Calculated band gaps of crystals of space group Pmm2

The band gaps listed here for 7 crystals of space group Pmm2 are calculated values. We obtained them with HSE06+D3(BJ) in the unnamed plane-wave code. The structures used here are not relaxed with the same method. They were relaxed earlier with PBE. Keep in mind that the mean atomic mass is fixed by the formula alone and is not a calculated result.

| crystal | band gap (eV) | mean atomic mass (u) |
|---|---|---|
| Hf3TiSe8 | 1.071 | 101.3 |
| AlInAsP | 1.669 | 61.9 |
| Hf3TiS8 | 1.680 | 70.0 |
| Hf3TiO8 | 4.188 | 59.3 |
| Zr3TiO8 | 4.194 | 37.5 |
| Zr3SiO8 | 4.343 | 35.8 |
| Zr3HfO8 | 5.785 | 48.3 |

Zr3HfO8 has the largest band gap in the table, at 5.785 eV. The smallest band gap belongs to Hf3TiSe8, at 1.071 eV. Across the table, a higher mean atomic mass tends to go with a smaller band gap. Compare Hf3TiS8 with AlInAsP. Although Hf3TiS8 has the higher mean atomic mass (70.0 u, against 61.9 u), its band gap of 1.680 eV is larger than the 1.669 eV of AlInAsP. Down one group of the periodic table, with everything else unchanged, the band gap falls step by step: Hf3TiO8 4.188 eV, Hf3TiS8 1.680 eV, Hf3TiSe8 1.071 eV. Averaging the band gap over the 4 crystals that contain oxygen gives 4.627 eV. The same average over the other crystals gives 1.473 eV.